Data on density and band gap for crystals of space group R-3m

This table gives the density and band gap of 15 crystals of space group R-3m. Every value was computed with TPSS using VASP 6.6.1.

| crystal | density (g/cm³) | band gap (eV) |
|---|---|---|
| Li6ZnCd | 2.636 | 0.00 |
| ScAlN2 | 4.168 | 0.78 |
| SiSn | 4.408 | 0.36 |
| ScInN2 | 6.399 | 1.92 |
| CdPbS2 | 6.793 | 1.04 |
| PdSn | 9.940 | 0.00 |
| KYS2 | 3.049 | 2.48 |
| YInN2 | 7.009 | 1.53 |
| KBiS2 | 4.673 | 1.55 |
| CaZrAs2 | 5.053 | 0.00 |
| CuScO2 | 4.493 | 2.32 |
| YAlN2 | 5.187 | 0.67 |
| YGaN2 | 6.404 | 1.53 |
| Sc3AlN4 | 4.220 | 0.26 |
| ZnGeN2 | 7.121 | 0.90 |

Comparing density with band gap across the entries reveals no clear pattern.